# Density of states near the Fermi level and distance to the site's neighbours in a set of point defects in crystals that contain niobium

For 10 point defects in crystals that contain niobium, the density of states near the Fermi level and distance to the site's neighbours were calculated with r2SCAN, using the unnamed code, and are listed in the table.

```
crystal	crystal structure	defect	DOS within 0.4 eV of the Fermi level (states/eV per atom)	mean distance to neighbours (Å)
TiTaNb2C4	P2/m	Hf-doped, cell of 32 atoms	0.318	2.2493
TaNbC2	R-3m	Si-doped, cell of 28 atoms	0.315	2.4336
Ba2TiNbO6	P4/mmm	N-doped, cell of 30 atoms	0.191	1.9068
NbO	Pm-3m	F-doped, cell of 24 atoms	0.447	2.2190
NbW2Mo2C5	P3m1	Mn-doped, cell of 40 atoms	0.282	2.1488
NbAl2Ni	I-4m2	11.1% Ta	0.772	2.7240
Ta3NbS8	–	As-doped, sheet, cell of 36 atoms	0.548	2.5980
Nb3Pt	Pm-3n	W-doped, cell of 32 atoms	1.038	2.9847
Nb4VSe8	P6_3/mmc	S-doped, cell of 26 atoms	0.341	2.4450
NbPb2	P6_222	11.1% Mo	0.565	3.1229
```

As a rule, the density of states near the Fermi level is higher where the distance to the site's neighbours is larger, though the trend is not strict. For Si-doped TaNbC2 and F-doped NbO, the relation is reversed. The distance to the site's neighbours of Si-doped TaNbC2 is larger (2.4336 Å against 2.2190 Å), but its density of states near the Fermi level is lower (0.315 states/eV per atom against 0.447 states/eV per atom). The distance to the site's neighbours ranges from 1.9068 Å for N-doped Ba2TiNbO6 to 3.1229 Å for NbPb2 with 11.1% Mo.